**Calculated mean nearest-neighbour distance, density and band gap of crystals of space group I-4m2**

For 12 crystals of space group I-4m2 we calculated the mean nearest-neighbour distance, density and band gap with revPBE in GPAW, and the results are in the table below.

| crystal | mean nearest-neighbour distance (Å) | density (g/cm³) | band gap (eV) |
|---|---|---|---|
| HfPtRuSi2 | 2.488 | 11.11 | 0.0 |
| GePb3C2 | 2.446 | 8.26 | 0.0 |
| HfNiRuSi2 | 2.456 | 8.87 | 0.0 |
| Si3GeC2 | 2.016 | 3.67 | 0.0 |
| HfPdRuSi2 | 2.489 | 9.29 | 0.0 |
| ZrZnAgC2 | 2.146 | 4.92 | 0.0 |
| Al2InN3 | 1.973 | 4.68 | 1.6 |
| HfTiO4 | 2.010 | 6.06 | 2.2 |
| Al2GaN3 | 1.932 | 4.04 | 2.8 |
| Al2BN3 | 1.785 | 3.23 | 3.0 |
| NaGaF4 | 1.979 | 3.12 | 4.4 |
| ZrHfSi2O8 | 1.738 | 5.54 | 4.6 |

The mean nearest-neighbour distance ranges from 1.738 Å for ZrHfSi2O8 up to 2.489 Å for HfPdRuSi2. On the whole, the mean nearest-neighbour distance and the band gap move in opposite directions: a larger mean nearest-neighbour distance tends to come with a smaller band gap. NaGaF4 and Al2GaN3 do not follow this. The mean nearest-neighbour distance of NaGaF4 is larger (1.979 Å versus 1.932 Å), but its band gap of 4.4 eV is larger than the 2.8 eV of Al2GaN3. Si3GeC2 and HfTiO4 are a good example that a similar mean nearest-neighbour distance does not mean a similar band gap: 2.016 Å and 2.010 Å, but 0.0 eV and 2.2 eV.